Table of lattice parameter a and elastic constant C12 for crystals with the cubic Laves structure

This table collects calculated lattice parameter a and elastic constant C12 for 16 crystals with the cubic Laves structure. The method throughout is PBEsol, and the program is VASP 6.6.1.

```
crystal,a (Å),C12 (GPa)
ZrCd2,7.90,70.1
HfCd2,7.85,74.4
NaAu2,7.80,72.5
SrPd2,7.78,76.9
SrPt2,7.76,105.3
SrRh2,7.63,99.4
CaPt2,7.60,117.6
LaRu2,7.60,164.3
CaIr2,7.49,152.1
ScPt2,7.43,157.2
TiMo2,7.34,171.6
YNi2,7.07,105.9
TaV2,7.05,180.1
ScFe2,6.84,117.8
TaFe2,6.70,139.9
TiNi2,6.62,149.9
```

The elastic constant C12 and the lattice parameter a tend to run in opposite directions here. Where the elastic constant C12 is higher, the lattice parameter a is mostly smaller. LaRu2 and ScFe2 show an exception. The elastic constant C12 is higher for LaRu2 (164.3 GPa, against 117.8 GPa for ScFe2), yet the lattice parameter a of LaRu2 is larger: 7.60 Å against 6.84 Å. For the 3 crystals that contain strontium, the mean elastic constant C12 comes to 93.9 GPa. The remaining crystals give a mean of 128.7 GPa.